### Calculated density and lattice parameter a of crystals of space group P4mm that contain nickel

For this exercise we take 12 crystals of space group P4mm that contain nickel and tabulate their density and lattice parameter a, values that were calculated with EAM using LAMMPS. The mean atomic mass in the table is not a result of the calculations but follows directly from the formula.

| crystal | mean atomic mass (u) | density (g/cm³) | a (Å) |
|---|---|---|---|
| FeCoNiPd | 69.97 | 9.6 | 2.89 |
| Co2Ni3Cu3 | 60.57 | 8.9 | 2.51 |
| CoNiPd2Pt2 | 120.10 | 14.7 | 2.70 |
| Co3Ni4Cu | 59.39 | 8.9 | 2.50 |
| FeCo2Ni3 | 58.30 | 8.7 | 2.51 |
| FeCoNi2 | 58.04 | 8.7 | 2.51 |
| Fe2CoNi | 57.33 | 8.4 | 2.51 |
| CoNiCu2 | 61.18 | 8.9 | 2.52 |
| FeNi | 57.27 | 8.4 | 2.53 |
| FeCo2Ni | 58.10 | 8.6 | 2.52 |
| Ti4CoNiCu2 | 54.52 | 6.2 | 3.05 |
| Co2NiAg | 71.11 | 9.2 | 2.66 |

The mean atomic mass does not follow the lattice parameter a in any obvious way here. The lattice parameter a ranges from 2.50 Å for Co3Ni4Cu up to 3.05 Å for Ti4CoNiCu2.